## Calculated lattice parameter a, elastic constant C44 and longitudinal speed of sound of crystals of the Cu3Au type that contain platinum

For 15 crystals of the Cu3Au type that contain platinum, the lattice parameter a, elastic constant C44 and longitudinal speed of sound were calculated with MACE-MPA-0 using MACE 0.3.16. The results are tabulated below. Unlike the other columns, the mean atomic mass came from the formula rather than from the calculations.

\begin{tabular}{lrrrr}
\hline
crystal & a (Å) & mean atomic mass (u) & C44 (GPa) & longitudinal speed of sound (km/s) \\
\hline
ZnPt3 & 3.927 & 163 & 91.7 & 4.02 \\
Cu3Pt & 3.731 & 96 & 89.8 & 4.32 \\
PtIr3 & 3.878 & 193 & 196.8 & 5.25 \\
Ni3Pt & 3.656 & 93 & 124.9 & 5.16 \\
VPt3 & 3.924 & 159 & 139.4 & 4.85 \\
AlPt3 & 3.923 & 153 & 115.5 & 4.55 \\
Fe3Pt & 3.741 & 91 & 90.8 & 4.49 \\
PtW3 & 3.977 & 187 & 106.8 & 4.67 \\
FePt3 & 3.911 & 160 & 121.0 & 4.62 \\
ScPt3 & 4.021 & 158 & 105.6 & 4.35 \\
Al3Pt & 3.893 & 69 & 17.2 & 4.73 \\
Pt3Sn & 4.058 & 176 & 55.8 & 3.94 \\
MnPt3 & 3.929 & 160 & 113.8 & 4.55 \\
PtRu3 & 3.845 & 125 & 237.0 & 6.28 \\
NbPt3 & 3.998 & 170 & 81.6 & 4.34 \\
\hline
\end{tabular}

A higher longitudinal speed of sound tended to go with a higher elastic constant C44. Al3Pt and ScPt3 went against this tendency. Al3Pt had the higher longitudinal speed of sound (4.73 km/s against 4.35 km/s), yet its elastic constant C44 (17.2 GPa) was lower than that of ScPt3 (105.6 GPa). PtRu3 had the highest elastic constant C44, at 237.0 GPa, and Al3Pt the lowest, at 17.2 GPa. For PtW3 the longitudinal speed of sound was 4.67 km/s and the elastic constant C44 106.8 GPa. For Al3Pt the longitudinal speed of sound was close, at 4.73 km/s, but the elastic constant C44 was 17.2 GPa.